### Substitution energy and maximum gap near the Fermi level calculated for point defects in crystals that contain sulfur

The table below lists the substitution energy and maximum gap near the Fermi level of 8 point defects in crystals that contain sulfur, all calculated with PBE+D3(BJ) in ABINIT 10.8.3.

\begin{tabular}{lrrrr}
\hline
crystal & crystal structure & defect & substitution energy (eV) & max. gap near the Fermi level (eV) \\
\hline
In2SeS & R3m & Te-doped, cell of 28 atoms & 0.6 & 0.5 \\
GaIn3S4 & P3m1 & Al-doped, cell of 32 atoms & -0.8 & 0.9 \\
In4TeSe2S & P3m1 & Zn-doped, cell of 32 atoms & 0.6 & 0.2 \\
Sn4SeS7 & P3m1 & Cl-doped, cell of 36 atoms & -0.2 & 0.5 \\
BiSbS2I2 & Pmc2\_1 & Ge-doped, cell of 24 atoms & 1.1 & 1.3 \\
Sb4Se3S3 & Pm & As-doped, cell of 40 atoms & 1.4 & 0.8 \\
Sb2Te2S & R3m & Bi-doped, cell of 35 atoms & 1.1 & 0.5 \\
Al2SeS & P-6m2 & P-doped, cell of 72 atoms & 1.8 & 0.8 \\
\hline
\end{tabular}

With 1.8 eV, P-doped Al2SeS shows the highest substitution energy in the table, while the lowest substitution energy, −0.8 eV, belongs to Al-doped GaIn3S4. No clear relation between the substitution energy and the maximum gap near the Fermi level is apparent in this table. On average, crystals that contain indium (3 of them) show a substitution energy of 0.1 eV, and the others one of 1.0 eV. Defect energies are for neutral defects, with atoms exchanged with the pure elements.